Below, 10 films that contain selenium are compared by their mean nearest-neighbour distance and surface energy, each calculated with MACE-MPA-0 as implemented in MACE.

| crystal | crystal structure | film | mean nearest-neighbour distance (Å) | surface energy (J/m²) |
|---|---|---|---|---|
| MgZnSe2(10-10) | R-3m | 6.6 Å | 2.437 | 0.307 |
| Sn3Te2Se(010) | C2/m | 13.1 Å | 2.921 | 0.197 |
| LaCuSeO(100) | P4/nmm | 4.1 Å | 2.338 | 0.552 |
| MgCd2Te2Se(11-20) | P3m1 | 4.5 Å | 2.671 | 0.184 |
| Ge3Sn2Te4Se(11-20) | R3m | 4.3 Å | 2.780 | 0.155 |
| La4Se3N2(100) | Pnnm | 10.8 Å | 2.574 | 0.786 |
| Pb2SeS(11-20) | R-3m | 6.5 Å | 2.899 | 0.437 |
| LaSe(001) | rock salt | 9.2 Å | 2.966 | 0.451 |
| GePbSe2(110) | P4/mmm | 11.9 Å | 2.715 | −0.018 |
| Rb2Se(110) | antifluorite | 17.2 Å | 3.453 | 0.205 |

We find no consistent pattern linking the surface energy to the mean nearest-neighbour distance in this table. At one end of the range sits La4Se3N2(100), with a surface energy of 0.786 J/m². At the other end is GePbSe2(110), with −0.018 J/m².